Calculations with LDA in CP2K gave the band gap, Young's modulus and elastic constant C44 of 13 crystals of three elements. The table shows the results.

```
crystal	band gap (eV)	Young's modulus (GPa)	C44 (GPa)
Ca2PCl (P3m1)	1.787	26	1.6
Ga2TeSe (P3m1)	0.264	45	10.2
Al2HgTe4 (P-42m)	1.045	47	21.5
SiSnS4 (P-4m2)	1.061	50	14.1
Mg3SeS2 (I-4m2)	2.653	52	30.1
GaInSe3 (R32)	0.000	54	13.2
AgGaS2 (I-42d)	0.812	63	28.3
GaInSb2 (P3m1)	0.000	68	21.9
GaIn3As4 (P-43m)	0.000	78	39.4
GaB3P4 (P-43m)	0.336	277	135.1
Cr3GaN (Pm-3m)	0.000	343	96.7
Si2SnC3 (I-4m2)	1.159	370	195.6
Sc2AlN3 (P-3m1)	0.205	400	154.0
```

The elastic constant C44 is highest for Si2SnC3, at 195.6 GPa. It is lowest for Ca2PCl, at 1.6 GPa. Crystals with a higher Young's modulus mostly have a higher elastic constant C44 as well. An exception is GaInSe3. Its Young's modulus of 54 GPa is higher than the 47 GPa of Al2HgTe4. Its elastic constant C44 of 13.2 GPa is lower than the 21.5 GPa of Al2HgTe4.